# Screening results: band gaps for crystals that contain zirconium

Using VASP 6.6.1 with revTPSS, we computed the band gaps for a set of 8 crystals that contain zirconium, listed in the table that follows. Before these calculations, all structures had been relaxed with r2SCAN. The mean atomic mass in the table is not a calculated result but follows directly from each formula.

| crystal | mean atomic mass (u) | band gap (eV) |
|---|---|---|
| ZrHf2C3 (P2_1/m) | 81 | 0.00 |
| Zr2HfTa5Si4 (Cmm2) | 115 | 0.00 |
| Zr3NbC4 (R-3m) | 52 | 0.00 |
| ZrTiCN (R3m) | 41 | 0.00 |
| Zr3HfSe4S4 (C2) | 75 | 0.27 |
| ZrTiPb2O6 (P4/mmm) | 65 | 2.23 |
| Ba4Zr3SnO12 (P4/mmm) | 57 | 3.03 |
| ZrHfO4 (P-4m2) | 56 | 4.40 |

The mean band gap is 3.22 eV among the 3 crystals that contain oxygen and 0.05 eV among the rest. We see no clear connection between the mean atomic mass and the band gap across these crystals.